The table lists the lattice parameter a, density and formation energy of 7 crystals of space group R32, calculated with WC in Quantum ESPRESSO. Unlike the other columns, the mean atomic mass is fixed by the formula.

```
crystal     a (Å)  density (g/cm³)  formation energy (eV/atom)  mean atomic mass (u)
LaScAl2O6  5.2566             5.40                      −3.283                  33.4
LaYAl2O6   5.3220             5.96                      −3.387                  37.8
NaLiBi2O6  5.6287             7.00                      −1.110                  54.4
LaTi2BiO6  5.6495             7.44                      −2.722                  54.0
VMo2N3     4.8732             8.34                      −0.833                  47.5
LaRu2BiO6  5.7488             8.88                      −1.581                  64.6
VW2N3      4.8850            13.28                      −0.719                  76.8
```

At the extremes of formation energy stand VW2N3 with −0.719 eV/atom and LaYAl2O6 with −3.387 eV/atom. Crystals with a higher formation energy mostly have a higher density as well. The trend fails for LaScAl2O6 against LaYAl2O6. With the higher formation energy (−3.283 eV/atom against −3.387 eV/atom), LaScAl2O6 has the lower density (5.40 g/cm³ against 5.96 g/cm³). For the 4 crystals that contain lanthanum, the formation energy averages −2.743 eV/atom. For the others it averages −0.887 eV/atom.

Such calculations cannot tell whether each of these crystals can be made. Some exist only on paper.